**Calculated change in volume per atom and distance to the site's neighbours for point defects in crystals that contain germanium**

We used Quantum ESPRESSO 7.5 with PBEsol to calculate the change in volume per atom and distance to the site's neighbours of 16 point defects in crystals that contain germanium. The table shows what came out.

\begin{tabular}{lrrrr}
\hline
crystal & crystal structure & defect & change in volume (\%) & mean distance to neighbours (Å) \\
\hline
Ge5Sn3 & Pmc2\_1 & 10\% As & 1.1 & 2.5813 \\
Si3GeO8 & Cmmm & Ga-doped, cell of 24 atoms & 3.5 & 1.9277 \\
Si7Ge & R3m & Co-doped, cell of 32 atoms & -1.3 & 2.2124 \\
SiGe5N8 & I-4 & 6.25\% S & 4.8 & 2.2589 \\
Tl2CdGeTe4 & I-42m & 12.5\% Pb & -1.5 & 3.4748 \\
Ge3N4 & I-43d & 8.33\% In & 3.2 & 2.0743 \\
WSiGe & I4mm & 20\% Ta & 1.4 & 2.6781 \\
ZrTiSi2Ge2 & C2 & 25\% Al & 1.8 & 2.8150 \\
Ti3GeC2 & P6\_3/mmc & Nb-doped, cell of 48 atoms & 0.4 & 2.2035 \\
HfGe & P-3m1 & 25\% As & 0.3 & 2.5167 \\
SiGe & R3m & 25\% C & -13.2 & 2.1580 \\
ZrSiGeSnO8 & Pm & 12.5\% N & 1.9 & 1.9956 \\
Si4Ge3C & P-43m & 6.25\% Al & 0.5 & 2.0606 \\
Si2Ge & P3m1 & 12.5\% P & -1.3 & 2.3090 \\
SiGe3 & P3m1 & 4.17\% As & 0.6 & 2.5028 \\
SiGeN2O & P2\_1 & 25\% B & -3.9 & 1.5521 \\
\hline
\end{tabular}

Of all the crystals in the table, SiGe5N8 with 6.25% S has the largest change in volume per atom (4.8 %) and SiGe with 25% C the smallest (−13.2 %). In this table we could not see any clear relation between the change in volume per atom and the distance to the site's neighbours.